### Table of effective hole masses: crystals that contain carbon

The table below lists the effective hole masses of 7 crystals that contain carbon, which I calculated with r2SCAN in Quantum ESPRESSO. The structures were relaxed beforehand with PBE, not with the method used here. The mean atomic mass needs no calculation beyond the formula itself.

| crystal | hole mass (mₑ) | mean atomic mass (u) |
|---|---|---|
| SiC (zinc blende) | 0.46 | 20 |
| SiC (P6_3mc) | 0.57 | 20 |
| Al2CS (R3m) | 0.48 | 25 |
| TiSiC2 (P3m1) | 0.72 | 25 |
| TiSiC2 (P6_3mc) | 0.80 | 25 |
| HfSi5C6 (P3m1) | 0.75 | 33 |
| ZrSiC2 (Cm) | 1.72 | 36 |

Sorting by effective hole mass roughly sorts by mean atomic mass too, since larger effective hole masses tend to come with higher mean atomic masses. An exception is SiC (P6_3mc): its effective hole mass is larger than that of Al2CS (0.57 mₑ against 0.48 mₑ), yet its mean atomic mass is lower (20 u against 25 u). ZrSiC2 has the largest effective hole mass in the table, 1.72 mₑ, and SiC (zinc blende) has the smallest effective hole mass, 0.46 mₑ.